**Films that contain zinc, electron affinity and ionisation energy**

The following 8 films that contain zinc are listed with their electron affinity and ionisation energy, as calculated in Quantum ESPRESSO 7.5 with PBEsol.

| crystal | crystal structure | film | electron affinity (eV) | ionisation energy (eV) |
|---|---|---|---|---|
| ZnGeAsP(11-20) | R3m | 7.8 Å | 4.71 | 5.08 |
| ZnCd2SeS2(010) | Imm2 | 6.1 Å | 3.92 | 5.51 |
| MgZnO2(11-20) | R3m | 4.8 Å | 3.51 | 5.58 |
| ZnHgSeS(11-20) | P3m1 | 8.1 Å | 4.49 | 5.79 |
| ZnHgSe2(11-20) | P3m1 | 4.1 Å | 3.82 | 5.80 |
| Zn3Se2S(100) | Cmc2_1 | 11.7 Å | 3.78 | 5.88 |
| ZnBe3Se2S2(11-20) | R3m | 7.2 Å | 3.50 | 5.96 |
| Zn5Se2S3(11-20) | R3m | 5.8 Å | 3.55 | 6.00 |

In most cases, the higher the ionisation energy, the smaller the electron affinity. Against the tendency: ionisation energy 5.80 eV for ZnHgSe2(11-20) and 5.58 eV for MgZnO2(11-20), electron affinity 3.82 eV and 3.51 eV. The electron affinity of ZnHgSe2(11-20) is thus larger despite its higher ionisation energy. The 5 crystals that contain sulfur have a mean ionisation energy of 5.83 eV, the others one of 5.49 eV.